Calculations with PBEsol in GPAW yield the ionisation energy and mean nearest-neighbour distance of 8 films with (010) faces, which the table collects.

```json
[
  {"crystal": "AlIn4As2P3(010)", "crystal structure": "Cm", "film": "8.3 Å", "ionisation energy (eV)": 5.24, "mean nearest-neighbour distance (Å)": 2.48},
  {"crystal": "GaIn3Sb2As2(010)", "crystal structure": "Cm", "film": "6.6 Å", "ionisation energy (eV)": 4.76, "mean nearest-neighbour distance (Å)": 2.60},
  {"crystal": "V2O5(010)", "crystal structure": "Pmmn", "film": "5.8 Å", "ionisation energy (eV)": 6.69, "mean nearest-neighbour distance (Å)": 1.69},
  {"crystal": "ZrSiN2F2(010)", "crystal structure": "Fdd2", "film": "7.4 Å", "ionisation energy (eV)": 5.94, "mean nearest-neighbour distance (Å)": 1.75},
  {"crystal": "Ge3SnTe4(010)", "crystal structure": "Cm", "film": "6.3 Å", "ionisation energy (eV)": 4.67, "mean nearest-neighbour distance (Å)": 2.71},
  {"crystal": "Si3GeCl(010)", "crystal structure": "–", "film": "13 Å, H-capped, Cl at the surface", "ionisation energy (eV)": 5.67, "mean nearest-neighbour distance (Å)": 2.26},
  {"crystal": "NaLiY2Se4(010)", "crystal structure": "C2/m", "film": "8.1 Å", "ionisation energy (eV)": 4.99, "mean nearest-neighbour distance (Å)": 2.69},
  {"crystal": "Al4SbAs2P(010)", "crystal structure": "Cm", "film": "4.1 Å", "ionisation energy (eV)": 5.60, "mean nearest-neighbour distance (Å)": 2.39}
]
```

The mean nearest-neighbour distance ranges from 1.69 Å for V2O5(010) to 2.71 Å for Ge3SnTe4(010). A higher ionisation energy is, for the most part, accompanied by a smaller mean nearest-neighbour distance. NaLiY2Se4(010) and GaIn3Sb2As2(010) depart from this pattern. The ionisation energy is higher for NaLiY2Se4(010) (4.99 eV) than for GaIn3Sb2As2(010) (4.76 eV), yet the mean nearest-neighbour distance of NaLiY2Se4(010), at 2.69 Å, is larger than the 2.60 Å found for GaIn3Sb2As2(010).